**Calculated shear modulus, minimum direct gap, density and maximum zone-centre phonon frequency without LO shift, crystals that contain bromine**

Below are shear modulus, minimum direct gap, density and maximum zone-centre phonon frequency without LO shift for 10 crystals that contain bromine. All numbers come from our own PBE calculations in CP2K. PBE usually overestimates volumes slightly compared with measurement. The densities are therefore slightly too low.

| crystal | structure | shear modulus (GPa) | minimum direct gap (eV) | density (g/cm³) | max. phonon at Γ, no LO shift (cm⁻¹) |
|---|---|---|---|---|---|
| Tl3I2Br | P-6m2 | 5 | 2.029 | 6.05 | 90.0 |
| Tl3BrCl2 | P-6m2 | 5 | 2.196 | 5.85 | 150.4 |
| KTlBr2 | P-3m1 | 6 | 3.195 | 4.35 | 118.6 |
| Cs2Pb2I3Br3 | Pmmm | 7 | 1.367 | 4.43 | 108.3 |
| Ca2PbBr6 | P-3m1 | 8 | 3.385 | 4.37 | 183.2 |
| LiCuIBr | R3m | 9 | 0.908 | 4.20 | 332.4 |
| LiCuHBr | R3m | 9 | 2.090 | 3.64 | 1684.7 |
| Cs2Ge2I3Br3 | Pmmm | 12 | 0.564 | 4.28 | 120.8 |
| LaSc2S4Br | P4/mmm | 15 | 0.610 | 3.05 | 299.6 |
| Li5BrCl4 | R-3m | 21 | 4.958 | 2.37 | 403.6 |

The density and the shear modulus tend to move in opposite directions: a higher density usually comes with a lower shear modulus. Not every pair follows the pattern. For Cs2Ge2I3Br3 and LiCuHBr, the densities are 4.28 g/cm³ and 3.64 g/cm³, so Cs2Ge2I3Br3 has the higher density, yet the shear moduli are 12 GPa and 9 GPa, and the shear modulus of Cs2Ge2I3Br3 is the higher one. We split the table: 3 crystals contain thallium and average 5 GPa for the shear modulus, the remaining ones 12 GPa.